The table below lists the volume per atom, elastic constant C12 and density of 9 crystals of space group F-43m, calculated with PET-OMat-S in UPET 0.3.1. Unlike the other columns, the mean atomic mass is not obtained from the calculations but from the composition.

```
crystal,volume per atom (Å³),C12 (GPa),mean atomic mass (u),density (g/cm³)
ZnBe4Pd,9.8,70.9,34.64,5.85
SrCaTaAlO6,11.9,108.6,43.16,6.03
ZnNiCuAu,13.6,147.2,96.15,11.70
FeCoPd2,13.8,178.8,81.90,9.83
ZnNiAuRh,14.1,169.9,105.99,12.51
MnInNiPt,15.4,151.1,105.88,11.44
LiMgAuPd,16.3,84.9,83.66,8.53
MgSc4CdSe8,25.8,49.0,67.74,4.36
ErYInCd,26.0,52.5,120.85,7.71
```

- FeCoPd2 shows the highest elastic constant C12, 178.8 GPa, whereas MgSc4CdSe8 shows the lowest, 49.0 GPa.
- There is a general tendency for the elastic constant C12 to be higher in crystals whose density is higher.
- Comparing ZnNiCuAu with FeCoPd2 gives a counterexample. The density is higher for ZnNiCuAu (11.70 g/cm³ against 9.83 g/cm³), while the elastic constant C12 is lower (147.2 GPa against 178.8 GPa).
- For the 3 entries that contain nickel, the elastic constant C12 averages 156.1 GPa. The remaining entries average 90.8 GPa.